# Results for point defects in crystals that contain platinum: substitution energy and maximum gap near the Fermi level

This section reports substitution energy and maximum gap near the Fermi level of 12 point defects in crystals that contain platinum, computed with PBE in VASP.

| crystal | crystal structure | defect | substitution energy (eV) | max. gap near the Fermi level (eV) |
|---|---|---|---|---|
| ZnPt3O6 | Cmmm | Co-doped, cell of 40 atoms | -1.2 | 0.555 |
| Pt4Se7S | – | V-doped, sheet, cell of 24 atoms | -0.4 | 0.556 |
| BaPt2S3 | P4_12_12 | Sr-doped, cell of 24 atoms | 0.3 | 0.996 |
| PtSn2Se2S4 | – | Sb-doped, sheet, cell of 27 atoms | 1.3 | 1.032 |
| Ti2AlPt2P | R3m | Au-doped, cell of 24 atoms | 2.3 | 0.687 |
| TiPtGe | half-Heusler | Co-doped, cell of 24 atoms | 1.1 | 0.842 |
| Ba4Ti2PtO10 | Cmce | V-doped, cell of 34 atoms | 2.2 | 1.088 |
| CaPtB2O6 | R-3 | In-doped, cell of 40 atoms | -2.1 | 2.196 |
| K2PtCl4 | P4/mmm | Se-doped, cell of 28 atoms | 2.0 | 1.044 |
| Hf2NiPtGe2 | P-4m2 | Au-doped, cell of 24 atoms | 1.3 | 0.360 |
| Ti2Pt2SiGe | P-4m2 | P-doped, cell of 24 atoms | 0.7 | 0.869 |
| CdPtF6 | R-3 | Ga-doped, cell of 32 atoms | -0.4 | 0.622 |

The maximum gap near the Fermi level ranges from 0.360 eV for Au-doped Hf2NiPtGe2 to 2.196 eV for In-doped CaPtB2O6. No clear dependence of the maximum gap near the Fermi level on the substitution energy can be read from the table.